The Young's modulus and maximum zone-centre phonon frequency without LO shift of crystals of three elements

We computed the Young's modulus and maximum zone-centre phonon frequency without LO shift of 7 crystals of three elements at the PBE level in CP2K, and the table gathers the values.

| crystal | structure | Young's modulus (GPa) | max. phonon at Γ, no LO shift (cm⁻¹) |
|---|---|---|---|
| Rb2PtSi2 | P-3m1 | 21.47 | 654.7 |
| GaIn2Sb3 | P3m1 | 54.04 | 209.0 |
| NbPtSi | half-Heusler | 80.36 | 237.5 |
| LuScF6 | P2/m | 90.82 | 492.2 |
| TiCO4 | F-43m | 94.88 | 1130.0 |
| HfNiGe2 | Pmc2_1 | 102.24 | 239.3 |
| Pt2SiGe | P2_1/m | 162.46 | 376.0 |

Looking at the maximum zone-centre phonon frequency without LO shift, the largest value belongs to TiCO4 (1130.0 cm⁻¹) and the smallest to GaIn2Sb3 (209.0 cm⁻¹). The maximum zone-centre phonon frequency without LO shift and the Young's modulus vary largely independently of each other across the table.